Using PBE in VASP, we computed the maximum gap near the Fermi level and distance to the site's neighbours of 9 tin-doped crystals that contain phosphorus. The table summarizes these results.

| crystal | crystal structure | defect | max. gap near the Fermi level (eV) | mean distance to neighbours (Å) |
|---|---|---|---|---|
| Al2SbP | P-4m2 | Sn-doped, cell of 32 atoms | 0.3 | 2.6359 |
| Ga4As3P | P3m1 | Sn-doped, cell of 32 atoms | 0.3 | 2.6226 |
| Al6Sb2As3P | Cm | Sn-doped, cell of 24 atoms | 0.4 | 2.6216 |
| Al2AsP | P3m1 | Sn-doped, cell of 36 atoms | 1.1 | 2.6114 |
| Al4SbAs2P | P3m1 | Sn-doped, cell of 32 atoms | 0.5 | 2.6074 |
| GaInP2 | P-4m2 | Sn-doped, cell of 32 atoms | 0.6 | 2.5708 |
| AlGaInP3 | P3m1 | Sn-doped, cell of 24 atoms | 1.1 | 2.5415 |
| Al6As3P2N | P31m | Sn-doped, cell of 36 atoms | 0.5 | 2.3493 |
| P3N5 | Imm2 | Sn-doped, cell of 32 atoms | 2.5 | 2.0294 |

The distance to the site's neighbours reaches its maximum of 2.6359 Å for Sn-doped Al2SbP. Its minimum, 2.0294 Å, belongs to Sn-doped P3N5. In most cases, the crystals with a larger distance to the site's neighbours have a smaller maximum gap near the Fermi level. The trend does not hold for Sn-doped Al2AsP and Sn-doped Al6As3P2N. Sn-doped Al2AsP has a distance to the site's neighbours of 2.6114 Å, which is larger than the 2.3493 Å of Sn-doped Al6As3P2N. Its maximum gap near the Fermi level of 1.1 eV is still larger than the 0.5 eV of Sn-doped Al6As3P2N.